## Crystals that contain nickel: formation energy, elastic constant C33 and elastic constant C13

The table lists the formation energy, elastic constant C33 and elastic constant C13 of 16 crystals that contain nickel, all calculated with MACE-MPA-0 in MACE.

```
crystal        structure  formation energy (eV/atom)  C33 (GPa)  C13 (GPa)
CoNiW8Si2           P422                       -0.10        444     230.02
FeCoNi5Pd         P4/mmm                       -0.01        298     160.27
TiFeNiRe            P4mm                       -0.05        230     159.20
FeCo4Ni3           P-4m2                       -0.01        296     157.76
Co4Ni5Mo3         P4/mmm                        0.03        297     155.19
FeCo2Ni3            P4mm                        0.00        276     154.98
CoNiIrSi6           P3m1                       -0.45        264     144.37
FeNi              P4/mmm                       -0.05        308     131.33
Ti2MnAl2FeNi2      P-4m2                       -0.48        223     109.49
Ni2Pt2RuSi4         P3m1                       -0.28        200     108.80
CoNi3SiGe           P3m1                       -0.35        305     101.52
NdNiAuSi3          P-6m2                       -0.40        231      86.45
Ni2SiGe           P4/mmm                       -0.21        126      75.79
Al2NiAg             R-3m                       -0.21        215      61.70
SrNiWAs2           I-4m2                       -0.43         91      55.40
LiNiSn2            P-3m1                       -0.24         46      22.20
```

Of all entries, CoNiW8Si2 has the highest elastic constant C33, 444 GPa, and LiNiSn2 the lowest, 46 GPa. Crystals with a higher elastic constant C33 mostly have a higher elastic constant C13 as well. Compare CoNi3SiGe and TiFeNiRe: the elastic constant C33 is 305 GPa for CoNi3SiGe and 230 GPa for TiFeNiRe, while the elastic constant C13 is 101.52 GPa and 159.20 GPa. Against the tendency, the elastic constant C13 of CoNi3SiGe is lower. The comparison of FeNi with FeCo4Ni3 gives one more exception. With 308 GPa, the elastic constant C33 of FeNi is higher than the 296 GPa of FeCo4Ni3, but the elastic constant C13 of FeNi is lower, 131.33 GPa against 157.76 GPa.